For 14 crystals that contain oxygen we tabulate the maximum atomic spin moments. These are computed results, obtained with AM05+U using VASP 6.6.1. We take the structures as relaxed with PBE, a separate method from the one behind the tabulated values. The mean atomic mass in the table is not a calculated result. It follows directly from the chemical formula.

| crystal | max. spin moment of an atom (μB) | mean atomic mass (u) |
|---|---|---|
| Nd2PdO4 (I4/mmm) | 2.878 | 65.56 |
| La2TiBiO6 (P4/mmm) | 0.220 | 63.07 |
| BiFeO3 (R3c) | 4.308 | 62.56 |
| HfTiWMoO8 (Pmmm) | 2.157 | 52.84 |
| MnIn2O4 (spinel) | 4.590 | 49.80 |
| CaNbFePbO6 (F-43m) | 4.283 | 49.20 |
| HfTiMo2O8 (Pmmm) | 1.825 | 45.52 |
| Sc2TiBiO6 (R32) | 0.370 | 44.28 |
| TaV2MoO8 (Cm) | 1.863 | 42.23 |
| NiO (R-3m) | 1.669 | 37.35 |
| CoNi2SO6 (R3) | 2.743 | 30.44 |
| Li4VSbO6 (C2) | 1.894 | 24.70 |
| ZnFeC2O6 (R-3) | 3.796 | 24.12 |
| FeCuC2O6 (R-3) | 4.187 | 23.94 |

The mean atomic mass and the maximum atomic spin moment show no obvious connection across these crystals.